# Data set of point defects in crystals that contain germanium: maximum atomic spin moment and maximum gap near the Fermi level

This table lists the maximum atomic spin moment and maximum gap near the Fermi level of 8 point defects in crystals that contain germanium. All values were calculated with PBE0@PBE in GPAW. Before these calculations, all structures had been relaxed with PBE.

| crystal | crystal structure | defect | max. spin moment of an atom (μB) | max. gap near the Fermi level (eV) |
|---|---|---|---|---|
| Si3Ge3N8 | Cc | N vacancy (site 4 of 8), cell of 27 atoms | 0.13 | 1.787 |
| Si5GeN8 | Pm | O-doped, cell of 28 atoms | 0.21 | 2.458 |
| HfGeO4 | I4_1/a | Ge vacancy, cell of 23 atoms | 0.43 | 3.441 |
| Mg2SiGeN4 | Pc | Bi-doped, cell of 32 atoms | 0.11 | 1.785 |
| Ge3N4 | I-43d | C-doped, cell of 28 atoms | 0.24 | 2.893 |
| MgGeO3 | C2/c | 25% Li | 0.26 | 2.723 |
| Si2GeN4 | Pm | Sb-doped, cell of 28 atoms | 0.16 | 2.044 |
| Si2GeO6 | C2 | B-doped, cell of 36 atoms | 0.16 | 5.192 |

Of the crystals listed, the Ge vacancy in HfGeO4 has the largest maximum atomic spin moment (0.43 μB) and Bi-doped Mg2SiGeN4 the smallest (0.11 μB). As a rule, the maximum gap near the Fermi level is larger where the maximum atomic spin moment is larger. This is a tendency, not a strict law. Compare MgGeO3 with 25% Li with B-doped Si2GeO6. Although MgGeO3 with 25% Li has the larger maximum atomic spin moment (0.26 μB, against 0.16 μB), its maximum gap near the Fermi level of 2.723 eV is smaller than the 5.192 eV of B-doped Si2GeO6. The mean maximum atomic spin moment is 0.15 μB among the 5 crystals that contain silicon and 0.31 μB among the others.